Calculated work function, density of states near the Fermi level and mean nearest-neighbour distance for films that contain copper

For 17 films that contain copper, work function, density of states near the Fermi level and mean nearest-neighbour distance were calculated with PBE using CP2K. The results are tabulated below.

| crystal | crystal structure | film | work function (eV) | DOS within 0.2 eV of the Fermi level (states/eV per atom) | mean nearest-neighbour distance (Å) |
|---|---|---|---|---|---|
| Ni2CuRu(101) | – | 8 Å, Ru at the surface | 5.40 | 1.53 | 2.44 |
| Cu2Pd5(100) | C2/m | 5.5 Å | 4.87 | 1.50 | 2.63 |
| LiZr4CuPt2(110) | – | 9 Å, Li at the surface | 3.86 | 1.32 | 2.86 |
| CuRh(111) | – | 9 Å, Cu at the surface | 4.63 | 1.26 | 2.63 |
| Y3CuAu(100) | – | 8 Å, Cu at the surface | 3.35 | 1.25 | 2.86 |
| NiCuRu2(100) | – | 8 Å, Cu at the surface | 4.91 | 1.11 | 2.52 |
| Zr2CuPt(110) | – | 9 Å, Cu at the surface | 3.80 | 0.99 | 2.75 |
| Zr4CuAgPt2(110) | – | 9 Å, Ag at the surface | 3.79 | 0.91 | 2.81 |
| Zr4CuAuPt2(110) | – | 9 Å, Au at the surface | 3.80 | 0.86 | 2.82 |
| CuSe2(010) | Pnnm | 9.3 Å | 5.26 | 0.53 | 2.46 |
| AlNi2Cu(110) | – | 8 Å, Cu at the surface | 4.77 | 0.52 | 2.43 |
| InCu2Au2Sn(001) | – | 13 Å, In at the surface | 4.32 | 0.46 | 2.75 |
| GaCu6Sn(0001) | – | 8 Å, Ga at the surface | 4.69 | 0.45 | 2.67 |
| Al4CuRh(101) | – | 8 Å, Rh at the surface | 4.65 | 0.42 | 2.46 |
| Al2NiCu(110) | P4/mmm | 6.1 Å | 4.60 | 0.41 | 2.50 |
| CuAuSn(001) | – | 13 Å, Sn at the surface | 4.57 | 0.41 | 2.75 |
| Cu2Au2SnSb(001) | – | 13 Å, Sb at the surface | 4.72 | 0.35 | 2.73 |

In most cases, the mean nearest-neighbour distance decreases as the work function increases. The trend does not hold for Cu2Pd5(100) and Al4CuRh(101). With 4.87 eV against 4.65 eV, the work function of Cu2Pd5(100) is larger, while its mean nearest-neighbour distance, 2.63 Å against 2.46 Å, is larger.